### Computed values of work function and density of states near the Fermi level, films with (11-20) faces

For 10 films with (11-20) faces, we calculated the work function and density of states near the Fermi level with PBEsol, using VASP. The results are collected in the following table. The crystal structures had been relaxed with PBE before these calculations.

```
crystal,crystal structure,film,work function (eV),DOS within 0.2 eV of the Fermi level (states/eV per atom)
SiGeC(11-20),P3m1,6.7 Å,4.57,0.275
TaNbC2(11-20),P-6m2,7.4 Å,4.19,0.549
Sc2Te2Se(11-20),P-6m2,6.5 Å,4.17,0.374
NbN(11-20),WC type,8.9 Å,4.14,0.558
LaNiSnH2(11-20),P6_3/mmc,8.9 Å,3.98,0.547
LaAl2Ge2(11-20),P-3m1,6.5 Å,3.69,0.329
Sr2Ca3Al5Si5(11-20),–,"10 Å, Sr at the surface",3.69,0.437
Sc2SeC(11-20),R-3m,5.3 Å,3.67,0.409
HfMoN2(11-20),P-6m2,3.6 Å,3.26,0.661
Ba2Ca3Si10(11-20),–,"10 Å, Ba at the surface",3.05,0.243
```

HfMoN2(11-20) has the highest density of states near the Fermi level of all entries (0.661 states/eV per atom), while Ba2Ca3Si10(11-20) has the lowest (0.243 states/eV per atom). There is no clear connection between the density of states near the Fermi level and the work function of these crystals. The mean density of states near the Fermi level is 0.318 states/eV per atom for the 3 crystals that contain silicon and 0.490 states/eV per atom for all others.